The surface energy and mean nearest-neighbour distance of 12 films with (100) faces are listed in the table below. All values were calculated at the rigid-ion Morse level with LAMMPS.

| crystal | crystal structure | film | surface energy (J/m²) | mean nearest-neighbour distance (Å) |
|---|---|---|---|---|
| MgO(100) | P4_2/mnm | 13.9 Å | 0.933 | 1.941 |
| Li2GeO3(100) | Cmc2_1 | 14.5 Å | 0.726 | 1.782 |
| Al2O3(100) | C2/m | 17.0 Å | 1.727 | 1.745 |
| CaTiO3(100) | Pnma | 8.2 Å | 1.672 | 1.974 |
| TiGeO4(100) | I-4m2 | 7.4 Å | 1.684 | 1.815 |
| MgCoO2(100) | Pmn2_1 | 8.2 Å | 1.239 | 1.951 |
| Mg3ZnO4(100) | I4/mmm | 4.3 Å | 1.070 | 2.091 |
| ZrO2(100) | Pca2_1 | 7.9 Å | 2.106 | 2.049 |
| MgZnO2(100) | Cmmm | 3.9 Å | 3.013 | 1.905 |
| Mg2Ge3O8(100) | C2/m | 4.9 Å | 0.948 | 1.872 |
| MgSiO3(100) | C2/m | 12.6 Å | 0.885 | 1.699 |
| GeO2(100) | rutile | 6.7 Å | 2.096 | 1.799 |

The mean nearest-neighbour distance ranges from 1.699 Å for MgSiO3(100) to 2.091 Å for Mg3ZnO4(100). No clear relation between the mean nearest-neighbour distance and the surface energy is apparent in this table.